Longitudinal speed of sound, transverse speed of sound, Young's modulus and Poisson's ratio of 6 crystals that contain oxygen, from MACE-MPA-0 calculations in MACE.

| crystal | structure | longitudinal speed of sound (km/s) | transverse speed of sound (km/s) | Young's modulus (GPa) | Poisson's ratio |
|---|---|---|---|---|---|
| Mg3ZnO4 | P4/mmm | 8.15 | 4.8 | 241.73 | 0.2390 |
| TaNb3O8 | C2/m | 6.98 | 3.3 | 195.08 | 0.3582 |
| Si2TeO3 | C2 | 4.50 | 2.8 | 62.29 | 0.1897 |
| MgCu3O4 | Pm-3m | 6.13 | 2.7 | 121.83 | 0.3805 |
| SiGeSnO6 | P1 | 3.92 | 2.4 | 52.00 | 0.2092 |
| ZrHf5O2 | C2 | 4.56 | 2.3 | 165.92 | 0.3383 |

Of all entries, Mg3ZnO4 has the highest Young's modulus and SiGeSnO6 the lowest Young's modulus, with 241.73 GPa and 52.00 GPa. Longitudinal speed of sound and Young's modulus tend to rise together in this table. MgCu3O4 and ZrHf5O2 go against this. MgCu3O4 has the higher longitudinal speed of sound (6.13 km/s against 4.56 km/s) but a lower Young's modulus (121.83 GPa against 165.92 GPa). Similar longitudinal speed of sound, different Young's modulus: Si2TeO3 has 4.50 km/s and 62.29 GPa, ZrHf5O2 has 4.56 km/s and 165.92 GPa.